### Distance to the site's neighbours, substitution energy and change in volume per atom of point defects in crystals that contain selenium: calculated values

We calculated the distance to the site's neighbours, substitution energy and change in volume per atom of 14 point defects in crystals that contain selenium with PET-OMAD-S, running UPET, and the values are set out in the table below.

```
crystal	crystal structure	defect	mean distance to neighbours (Å)	substitution energy (eV)	change in volume (%)
Sn4Pb2Se3S3	Pm	Bi-doped, cell of 24 atoms	3.07	1.6	1.478
TlMo3Se3	P6_3/m	Ag-doped, cell of 28 atoms	3.46	1.3	-0.685
TiSe	NiAs type	Te-doped, cell of 36 atoms	2.71	1.3	1.521
Pb2SeS	P4/mmm	As-doped, +0.75% biaxial strain in the (001) plane, cell of 32 atoms	2.95	1.3	-0.220
SnPbSeS	R3m	Cu-doped, cell of 28 atoms	2.72	1.0	-1.472
Sn3TeSe2	P-3m1	Sb-doped, cell of 24 atoms	3.04	0.7	-1.171
Al2CdSe4	I4_1/amd	Hg-doped, cell of 28 atoms	2.61	0.7	0.167
InCuSe2	I-42d	Hg-doped, cell of 32 atoms	2.66	0.5	2.659
Zn3CdSe4	P-43m	In-doped, cell of 32 atoms	2.60	0.5	0.728
BaScCuSe3	Cmcm	Br-doped, cell of 36 atoms	2.78	0.4	0.896
Zn3SeS2	Imm2	Al-doped, cell of 30 atoms	2.35	0.1	0.526
Cd4Te2SeS	R3m	Al-doped, cell of 32 atoms	2.52	0.1	-0.869
Zn2SeS	P-4m2	Al-doped, cell of 32 atoms	2.30	0.0	0.455
PdSe2	Pa-3	P-doped, cell of 24 atoms	2.39	-0.2	-1.260
```

Of all the crystals listed, Ag-doped TlMo3Se3 had the largest distance to the site's neighbours and Al-doped Zn2SeS the smallest. As a tendency, the substitution energy increased along with the distance to the site's neighbours across the table.

One exception was Sb-doped Sn3TeSe2: its distance to the site's neighbours was larger than that of Te-doped TiSe (3.04 Å against 2.71 Å), yet its substitution energy, 0.7 eV, was lower than the 1.3 eV of Te-doped TiSe. The 3 crystals that contain zinc had a mean distance to the site's neighbours of 2.42 Å, the others one of 2.81 Å. For Bi-doped Sn4Pb2Se3S3 and Sb-doped Sn3TeSe2, the distance to the site's neighbours was almost the same (3.07 Å and 3.04 Å), while the substitution energy was not (1.6 eV and 0.7 eV). Only neutral defects were considered, with energies defined for exchange of atoms with the pure elements.